The following 8 crystals that contain bismuth are listed with their elastic constant C13 and transverse speed of sound, as calculated with PET-OMat-S in the program UPET 0.3.1.

<table>
<tr><th>crystal</th><th>structure</th><th>C13 (GPa)</th><th>transverse speed of sound (km/s)</th></tr>
<tr><td>VSi2BiO8</td><td>I-4m2</td><td>111.2</td><td>3.74</td></tr>
<tr><td>Si2BiSbO8</td><td>I-4m2</td><td>96.8</td><td>3.23</td></tr>
<tr><td>Zr6GeBi2</td><td>P-62m</td><td>74.3</td><td>2.33</td></tr>
<tr><td>Ca3Ag3BiP2</td><td>P-6</td><td>33.8</td><td>2.27</td></tr>
<tr><td>Fe12SnPbBi2</td><td>P-6m2</td><td>57.7</td><td>2.08</td></tr>
<tr><td>KMgBi</td><td>P4/nmm</td><td>10.8</td><td>1.66</td></tr>
<tr><td>LaInRh2Bi</td><td>I4mm</td><td>69.6</td><td>1.36</td></tr>
<tr><td>YPbBi2</td><td>P4/mmm</td><td>43.3</td><td>1.16</td></tr>
</table>

On the whole, the transverse speed of sound and the elastic constant C13 rise together: where the transverse speed of sound is higher, the elastic constant C13 is mostly higher too. One counterexample is Ca3Ag3BiP2, whose transverse speed of sound of 2.27 km/s is higher than that of LaInRh2Bi (1.36 km/s), although its elastic constant C13, 33.8 GPa, is lower than the 69.6 GPa of LaInRh2Bi. KMgBi and YPbBi2 also go against the trend. KMgBi has the higher transverse speed of sound of the two, 1.66 km/s against 1.16 km/s, and still its elastic constant C13 is lower, with 10.8 GPa for KMgBi and 43.3 GPa for YPbBi2. The transverse speed of sound ranges from 1.16 km/s for YPbBi2 to 3.74 km/s for VSi2BiO8.